# Calculated band gaps of crystals that contain germanium

For 11 crystals that contain germanium, the band gaps were obtained from r2SCAN calculations carried out with GPAW, and the results are collected in the following table. The underlying structures are those obtained from an earlier relaxation with PBE. Mean atomic masses are fixed by the chemical formula and therefore require no calculation.

```
crystal    structure  mean atomic mass (u)  band gap (eV)
Sc2Ge2O7        C2/c                  31.6          4.829
Si4GeC5         P3m1                  24.5          2.152
ZrGeO4         P-4m2                  38.0          1.345
ZrGeTe4       Cmc2_1                 112.4          0.638
Si7Ge3            Cm                  41.4          0.626
SiGe3         P6_3mc                  61.5          0.348
Ru2SiGe         P2_1                  75.7          0.181
GeAs            I4mm                  73.8          0.000
TaGe        P6_3/mmc                 126.8          0.000
TiCoGe         P-62m                  59.8          0.000
Zr3Ag4Ge2      P-62m                  94.5          0.000
```

A higher mean atomic mass is usually accompanied by a smaller band gap in this table. Not every crystal fits. ZrGeTe4 has a higher mean atomic mass than TiCoGe (112.4 u against 59.8 u), but a larger band gap (0.638 eV against 0.000 eV).